### Calculated band gaps of crystals of space group P6_3/mmc that contain oxygen

The band gaps of 10 crystals of space group P6_3/mmc that contain oxygen are shown below. They were computed with VASP 6.6.1 at the r2SCANh level. The crystal structures had been relaxed with PBE before these calculations. The mean atomic mass is not a calculated result. It follows from the chemical formula.

| crystal | mean atomic mass (u) | band gap (eV) |
|---|---|---|
| ScInO3 | 41.6 | 3.540 |
| GaAgO2 | 52.4 | 1.746 |
| AlCuO2 | 30.6 | 3.014 |
| GaCuO2 | 41.3 | 1.913 |
| CuScO2 | 35.1 | 3.405 |
| BaSrMn2O6 | 43.1 | 2.003 |
| GaInO3 | 46.5 | 2.733 |
| InCuO2 | 52.6 | 1.275 |
| LiGaO2 | 27.2 | 3.973 |
| SrMnO3 | 38.1 | 2.094 |

The band gap and the mean atomic mass tend to move in opposite directions. A larger band gap usually goes with a lower mean atomic mass. Compare GaInO3 and GaCuO2. The band gap is 2.733 eV for GaInO3 and 1.913 eV for GaCuO2. The mean atomic mass is 46.5 u for GaInO3 and 41.3 u for GaCuO2. So GaInO3 has the larger band gap but the higher mean atomic mass. The comparison of ScInO3 with AlCuO2 also runs against the tendency. The band gap of ScInO3 is 3.540 eV, and that of AlCuO2 is 3.014 eV. The mean atomic mass of ScInO3, however, is higher, at 41.6 u compared with 30.6 u. The band gap of LiGaO2 is 3.973 eV. This is the largest value in the table. The band gap of InCuO2 is the smallest, at 1.275 eV.